# The formation energy, density and mean nearest-neighbour distance of crystals of space group Cmc2_1 that contain germanium

The values in the table were not taken from experiment but calculated with PET-OMat-S in UPET: they gave the formation energy, density and mean nearest-neighbour distance of 9 crystals of space group Cmc2_1 that contain germanium.

| crystal | formation energy (eV/atom) | density (g/cm³) | mean nearest-neighbour distance (Å) |
|---|---|---|---|
| Si2Ge3Sn | 0.04 | 4.5 | 2.46 |
| Ag2GeTe3 | -0.09 | 5.8 | 2.69 |
| GeSnSe2 | -0.32 | 5.5 | 2.69 |
| Li2La2Si2Ge | -0.65 | 4.7 | 2.73 |
| Pt4Si3Ge | -0.61 | 12.4 | 2.44 |
| Pd3PtSi2Ge2 | -0.50 | 9.3 | 2.48 |
| Cu2GeSe2S | -0.25 | 5.1 | 2.33 |
| Pd3PtGe4 | -0.46 | 10.0 | 2.51 |
| Pd4Si3Ge | -0.50 | 7.8 | 2.47 |

The formation energy did not follow the mean nearest-neighbour distance in any clear way here. Reading down the column, we found the largest mean nearest-neighbour distance for Li2La2Si2Ge (2.73 Å) and the smallest mean nearest-neighbour distance for Cu2GeSe2S (2.33 Å). A useful comparison was that of Si2Ge3Sn with Pd4Si3Ge. Their mean nearest-neighbour distances of 2.46 Å and 2.47 Å were almost equal, while their formation energies of 0.04 eV/atom and -0.50 eV/atom were not.